Electron affinity, band gap and ionisation energy of films with (100) faces

The electron affinity, band gap and ionisation energy shown below were computed for 7 films with (100) faces using r2SCAN in VASP. The structures used here had previously been relaxed with PBE.

```
crystal           crystal structure    film  electron affinity (eV)  band gap (eV)  ionisation energy (eV)
BaZnPF(100)                  P4/nmm   6.3 Å                     2.8           1.04                   3.847
Ga5As2P3(100)                 I-4m2   7.9 Å                     4.0           1.40                   5.397
NbVO5(100)                   Pmn2_1   7.4 Å                     5.0           2.34                   7.312
Cd3Hg2Te4Se(100)              I-4m2   7.0 Å                     4.1           1.26                   5.345
Pd2TeSe3(100)                  P2_1   6.1 Å                     4.4           0.88                   5.251
Si3GeC2(100)                   Imm2   6.5 Å                     4.8           0.50                   5.284
RbCuTe(100)                  P4/nmm  11.8 Å                     1.9           0.97                   2.907
```

On the whole, the electron affinity is larger where the ionisation energy is higher, although the trend is not strict. An example of an exception is provided by Ga5As2P3(100) and Pd2TeSe3(100). The ionisation energy is higher for Ga5As2P3(100) (5.397 eV) than for Pd2TeSe3(100) (5.251 eV), but the electron affinity is smaller for Ga5As2P3(100), at 4.0 eV against 4.4 eV. Of all entries, NbVO5(100) shows the highest ionisation energy and RbCuTe(100) the lowest.